Table of defect formation energy and maximum gap near the Fermi level for point defects in crystals that contain gallium

Calculations with PBE in the unnamed code gave the defect formation energy and maximum gap near the Fermi level shown here. The table contains 12 point defects in crystals that contain gallium.

```
crystal,crystal structure,defect,defect formation energy (eV),max. gap near the Fermi level (eV)
Ga4P3N,P-4m2,"P vacancy (site 1 of 2), cell of 31 atoms",2.824,0.27
GaCuSeS,Cc,"S-on-Se antisite, +0.75% biaxial strain in the (001) plane, cell of 32 atoms",-0.164,0.30
GaInP2,Pmn2_1,"Ga-on-P antisite (next to 3 Ga and 1 In), −2.25% biaxial strain in the (001) plane, cell of 32 atoms",2.290,0.30
Ga3AsP2,Cm,"Ga-on-As antisite (site 1 of 2), cell of 36 atoms",2.158,0.52
GaP,zinc blende,"P interstitial, cell of 33 atoms",4.746,0.83
GaAlP2,P-4m2,"P vacancy, cell of 31 atoms",3.859,0.99
GaN,wurtzite,"Ga interstitial, +0.75% biaxial strain in the (0001) plane, cell of 37 atoms",9.275,1.00
Ga5InN6,P3m1,"N vacancy (site 5 of 6), cell of 47 atoms",2.986,1.03
GaInCdSe4,I-4,"Li interstitial, cell of 36 atoms",-0.966,1.11
Al2GaIn3P6,P-4m2,"In-on-Al antisite, cell of 24 atoms",0.809,1.21
GaInO3,R-3,"O vacancy, cell of 39 atoms",3.646,1.26
GaAlN2,P3m1,"Cu interstitial, +2% biaxial strain in the (0001) plane, cell of 33 atoms",5.713,2.10
```

Among these crystals, the maximum gap near the Fermi level is largest for the Cu interstitial in GaAlN2 (2.10 eV). It is smallest for the P vacancy in Ga4P3N (0.27 eV). In this table, the maximum gap near the Fermi level does not follow the defect formation energy in any clear way. The defects carry no charge. Atoms are exchanged with the pure elements in the energy calculation.